### Table of lattice parameter a and effective electron mass for crystals of space group P-42m that contain selenium

Below are lattice parameter a and effective electron mass of 8 crystals of space group P-42m that contain selenium. We calculated them with VASP at the r2SCAN level. The mean atomic mass follows directly from each formula.

| crystal | a (Å) | mean atomic mass (u) | electron mass (mₑ) |
|---|---|---|---|
| GaIn3Tl4Se8 | 8.17 | 116.47 | 0.4 |
| Ga3InTl4Se8 | 8.15 | 110.83 | 0.4 |
| ZrHf3Se8 | 6.52 | 104.87 | 0.5 |
| Cd4Te2SeS | 6.30 | 101.98 | 0.1 |
| Cd4TeSe2S | 6.18 | 95.91 | 0.1 |
| In2CdSe4 | 5.84 | 93.99 | 0.1 |
| Zn4Te2SeS | 5.83 | 78.47 | 0.1 |
| Mg4Te2SeS | 6.14 | 57.93 | 0.3 |

A higher mean atomic mass mostly goes with a larger lattice parameter a here. In2CdSe4 breaks the pattern when set beside Mg4Te2SeS. Its mean atomic mass is higher (93.99 u against 57.93 u). Its lattice parameter a, however, is smaller (5.84 Å against 6.14 Å).